For 9 films that contain oxygen, the electron affinity, band gap and ionisation energy below were calculated with LDA in SIESTA. All crystal structures had first been relaxed with PBEsol.

<table>
<tr><th>crystal</th><th>crystal structure</th><th>film</th><th>electron affinity (eV)</th><th>band gap (eV)</th><th>ionisation energy (eV)</th></tr>
<tr><td>InGaZnO4(11-20)</td><td>R3m</td><td>6.6 Å</td><td>4.96</td><td>1.651</td><td>6.612</td></tr>
<tr><td>Ge2N2O(010)</td><td>Cmc2_1</td><td>8.7 Å</td><td>5.08</td><td>1.664</td><td>6.746</td></tr>
<tr><td>Mg3Zn2O5(100)</td><td>C2/m</td><td>17.3 Å</td><td>3.94</td><td>0.315</td><td>4.251</td></tr>
<tr><td>WO3(100)</td><td>P4/ncc</td><td>13.2 Å</td><td>7.70</td><td>0.983</td><td>8.684</td></tr>
<tr><td>HfTiO4(001)</td><td>P2_1</td><td>5.0 Å</td><td>2.24</td><td>2.631</td><td>4.871</td></tr>
<tr><td>HfO2(010)</td><td>P2_1/c</td><td>7.7 Å</td><td>1.62</td><td>2.254</td><td>3.873</td></tr>
<tr><td>SnO2(001)</td><td>P4_2/mnm</td><td>6.4 Å</td><td>6.38</td><td>0.659</td><td>7.035</td></tr>
<tr><td>Al2O3(001)</td><td>C2/m</td><td>21.9 Å</td><td>4.10</td><td>2.867</td><td>6.972</td></tr>
<tr><td>SrHfO3(100)</td><td>Pnma</td><td>8.6 Å</td><td>2.29</td><td>3.679</td><td>5.964</td></tr>
</table>

At 8.684 eV, the ionisation energy of WO3(100) is the highest. At 3.873 eV, that of HfO2(010) is the lowest. Where the ionisation energy is higher, the electron affinity tends to be larger as well.

The tendency does not hold for HfTiO4(001) against Mg3Zn2O5(100). With an ionisation energy of 4.871 eV against 4.251 eV, HfTiO4(001) still has an electron affinity of 2.24 eV, which is smaller than the 3.94 eV of Mg3Zn2O5(100). Averaged over the 3 crystals that contain hafnium, the ionisation energy is 4.903 eV, against 6.717 eV for the others.